For 8 tellurium-doped crystals, the distance to the site's neighbours, change in volume per atom and maximum gap near the Fermi level were computed at the r2SCAN+rVV10 level with the unnamed code. The results are collected in the table.

| crystal | crystal structure | defect | mean distance to neighbours (Å) | change in volume (%) | max. gap near the Fermi level (eV) |
|---|---|---|---|---|---|
| GeO2 | Pbcn | Te-doped, cell of 24 atoms | 2.101 | 6.68 | 1.708 |
| InP | zinc blende | Te-doped, cell of 32 atoms | 2.734 | 1.75 | 0.799 |
| CdSe | wurtzite | Te-doped, cell of 36 atoms | 2.947 | 1.72 | 0.570 |
| In2O3 | R-3c | Te-doped, cell of 40 atoms | 2.187 | 1.59 | 1.172 |
| Cu2ZnSnSe4 | I-4 | Te-doped, cell of 32 atoms | 2.737 | 1.05 | 0.232 |
| InS | Pnnm | Te-doped, cell of 32 atoms | 2.810 | 1.02 | 1.007 |
| Al2AsP | Pm | Te-doped, cell of 48 atoms | 2.660 | 0.70 | 1.559 |
| SnS2 | P6_3mc | Te-doped, cell of 54 atoms | 2.658 | 0.45 | 1.111 |

Crystals with a larger maximum gap near the Fermi level tend to have a smaller distance to the site's neighbours. Against this trend, the distance to the site's neighbours of Te-doped CdSe (2.947 Å) is larger than that of Te-doped Cu2ZnSnSe4 (2.737 Å), even though the maximum gap near the Fermi level of Te-doped CdSe (0.570 eV) is larger than that of Te-doped Cu2ZnSnSe4 (0.232 eV). Among the crystals listed, Te-doped GeO2 has the largest maximum gap near the Fermi level, at 1.708 eV, and Te-doped Cu2ZnSnSe4 the smallest, at 0.232 eV.